The band gaps given here for 15 crystals that contain titanium were obtained by calculation, using G0W0@HSE06 as implemented in VASP. All crystal structures in this set come from an earlier relaxation with HSE06. The mean atomic mass depends only on the formula and is listed for reference, not as a calculated result.

| crystal | mean atomic mass (u) | band gap (eV) |
|---|---|---|
| ZrHf2TiO8 (C2/m) | 52.01 | 4.7 |
| TiSiO4 (P6_3mc) | 23.32 | 7.7 |
| Sr2HfTiO6 (I4/m) | 49.76 | 4.9 |
| TiO2 (P6_3/mmc) | 26.62 | 6.4 |
| Ca2Ti2S3O3 (Fmm2) | 32.01 | 2.3 |
| Ca2Ti2SO5 (Fmm2) | 28.79 | 4.9 |
| CaTiO3 (I4/mcm) | 27.19 | 4.4 |
| Zr2TiGeO8 (Cmm2) | 35.91 | 4.3 |
| CaTiS3 (I4/mcm) | 36.83 | 0.7 |
| TiSi3O8 (P3m1) | 21.68 | 7.9 |
| Ti2SnPbO6 (I4mm) | 51.76 | 3.0 |
| Zr2TiSiO8 (Cmm2) | 32.20 | 4.4 |
| TiSiO4 (F-43m) | 23.32 | 7.9 |
| Ba2HfTiO6 (P4/mmm) | 59.70 | 3.4 |
| TiPbS3 (P4mm) | 70.25 | 1.5 |

Among the crystals, 4 contain silicon. Their mean band gap is 7.0 eV, compared with 3.7 eV for the others. Looking at the mean atomic mass and the band gap side by side, one tends to fall as the other rises. Not every pair follows the trend. ZrHf2TiO8, whose mean atomic mass is higher than that of Ca2Ti2S3O3 (52.01 u versus 32.01 u), has a band gap of 4.7 eV, which is larger than the 2.3 eV found for Ca2Ti2S3O3.